### Point defects in crystals that contain selenium: gap between filled and empty levels and maximum shift of a host atom

Below are the gap between filled and empty levels and maximum shift of a host atom for 16 point defects in crystals that contain selenium, calculated with r2SCAN as implemented in GPAW 26.7.0.

```
crystal      crystal structure                                                      defect  gap between filled and empty levels (eV)  max. shift of a host atom (Å)
Mg2BeSeS2                 P3m1  Se-on-S antisite (next to 3 Be and 1 Mg), cell of 24 atoms                                     3.065                          0.115
Ga4Se3S                      –                          S vacancy, sheet, cell of 31 atoms                                     1.206                          0.457
Li2Cu2TeSe                P4mm                         Te-on-Se antisite, cell of 24 atoms                                     1.037                          0.218
Al2GaInSe6                  R3                  Se vacancy (site 1 of 2), cell of 29 atoms                                     0.950                          1.312
Be3CdSeS3                 P3m1                           Be interstitial, cell of 33 atoms                                     0.635                          0.266
Cd3Se2S                  I-4m2                           Cd interstitial, cell of 31 atoms                                     0.583                          0.259
Sn3TeSeS                  P3m1                           Se interstitial, cell of 25 atoms                                     0.137                          1.214
Ge4SnTe3Se2                 Cm           Ge-on-Se antisite (site 2 of 2), cell of 30 atoms                                     0.000                          0.241
Cs2Se                     Pnma                  Cs vacancy (4-fold site), cell of 23 atoms                                     0.000                          0.426
GeSnSeS                    R3m                                Ge vacancy, cell of 27 atoms                                     0.000                          0.149
Ga2BiSe4                P4/nnc                           Cu interstitial, cell of 29 atoms                                     0.000                          0.141
SnSe                 rock salt                           Li interstitial, cell of 33 atoms                                     0.000                          0.329
NaCuSe                  P4/nmm                                Na vacancy, cell of 23 atoms                                     0.000                          0.101
GeSb2Te2Se2                  –                  Sb-on-Ge antisite, sheet, cell of 28 atoms                                     0.000                          0.131
PbSe                 rock salt                            F interstitial, cell of 33 atoms                                     0.000                          0.277
WTeSe                        –                   W-on-Se antisite, sheet, cell of 36 atoms                                     0.000                          0.122
```

There is no obvious connection between the maximum shift of a host atom and the gap between filled and empty levels across these crystals. Averaged over the 3 entries that contain gallium, the maximum shift of a host atom is 0.637 Å, while the remaining crystals average 0.296 Å.